Calculated with r2SCAN in the unnamed plane-wave code, the density and minimum direct gap of 12 crystals of space group Pmm2 are summarized in the following table. From the formula alone, the mean atomic mass is fixed, so it is not a computed result.

| crystal | density (g/cm³) | minimum direct gap (eV) | mean atomic mass (u) |
|---|---|---|---|
| ZrTiPb2O6 | 7.79 | 2.73 | 65 |
| KLaTi2O6 | 5.14 | 2.63 | 37 |
| B2SbAs | 5.72 | 0.80 | 55 |
| CdPbSeS | 5.58 | 1.64 | 108 |
| MgZr2PbS6 | 3.57 | 2.09 | 61 |
| MgZn2Se3 | 4.54 | 2.21 | 65 |
| RbLaSeO | 4.12 | 1.49 | 80 |
| Ga2SbAs | 5.43 | 0.35 | 84 |
| Sr2VInS6 | 3.57 | 0.68 | 53 |
| Al2Ga4AsP5 | 3.75 | 1.88 | 47 |
| Al2SbAs | 4.00 | 1.31 | 63 |
| MgZn2O3 | 4.76 | 1.85 | 34 |

Within this set, the mean atomic mass shows no evident dependence on the minimum direct gap. Moving down the group in the series B2SbAs 0.80 eV, Al2SbAs 1.31 eV, Ga2SbAs 0.35 eV, the minimum direct gap does not change monotonically.